### Computed bulk modulus, Poisson's ratio and shear modulus of crystals of space group Amm2 that contain nitrogen

The table lists 16 crystals of space group Amm2 that contain nitrogen. For each, the bulk modulus, Poisson's ratio and shear modulus come from PBEsol calculations run in the unnamed code. Whether each of these crystals can actually be made is not something these calculations show. Some are known only on paper.

```
crystal    bulk modulus (GPa)  Poisson's ratio  shear modulus (GPa)
TiW2CN2                   355           0.2123                252.4
Ta2NbN3                   355           0.2167                247.9
VW2CN2                    382           0.2307                250.6
Ta5Nb3N8                  356           0.2399                223.8
NbW2CN2                   377           0.2456                231.3
TaW2CN2                   386           0.2467                235.5
Hf3Ta5N8                  328           0.2524                194.5
ZrNb3CN3                  296           0.2550                173.3
Ta2MoCN2                  325           0.2599                185.7
ZrTi3N2                   208           0.2607                118.5
Ta2NbCN2                  310           0.2620                175.2
Nb3CN2                    291           0.2659                161.6
ZrHfTi2N2                 206           0.2683                112.9
V3CN2                     297           0.2730                158.9
TaWMo2N4                  376           0.2828                191.1
Ag5S4NCl2                  63           0.3975                 13.9
```

Crystals with a higher Poisson's ratio mostly have a lower shear modulus, though not without exceptions. An exception is TaWMo2N4: its Poisson's ratio is higher than that of ZrTi3N2 (0.2828 against 0.2607), yet its shear modulus is higher (191.1 GPa against 118.5 GPa).